Crystals of space group R3m: maximum zone-centre phonon frequency without LO shift, elastic constant C12 and shear modulus

This table gathers the maximum zone-centre phonon frequency without LO shift, elastic constant C12 and shear modulus of 11 crystals of space group R3m, all computed at the PET-OMAD-S level with UPET 0.3.1.

```
crystal     max. phonon at Γ, no LO shift (cm⁻¹)  C12 (GPa)  shear modulus (GPa)
Ge2SnN4                                      840      109.2                  134
InAlN2                                       712      101.8                   72
Si9Ge                                        500       53.5                   49
ZrHfC                                        601       67.7                   39
CuSiAsS                                      546       61.3                   38
Al2B2Sb3As                                   583       45.0                   29
AlIn4As5                                     347       36.8                   26
MgZn3HgS5                                    392       47.5                   24
Ge4SnPb4C                                    439       36.0                   18
In3Au2Bi                                     125       57.9                   11
Tl3SbSe3                                     190       13.5                    9
```

Among these crystals, Ge2SnN4 has the highest maximum zone-centre phonon frequency without LO shift, at 840 cm⁻¹, and In3Au2Bi the lowest, at 125 cm⁻¹. Broadly speaking, maximum zone-centre phonon frequency without LO shift and shear modulus increase together in this table. One departure from the rule concerns Al2B2Sb3As and Si9Ge. Although Al2B2Sb3As has the higher maximum zone-centre phonon frequency without LO shift (583 cm⁻¹, compared with 500 cm⁻¹), its shear modulus of 29 GPa is lower than the 49 GPa of Si9Ge. The comparison of Ge4SnPb4C with AlIn4As5 yields a further exception. Here Ge4SnPb4C shows the higher maximum zone-centre phonon frequency without LO shift, 439 cm⁻¹ against 347 cm⁻¹ for AlIn4As5, and still its shear modulus is lower, namely 18 GPa rather than 26 GPa.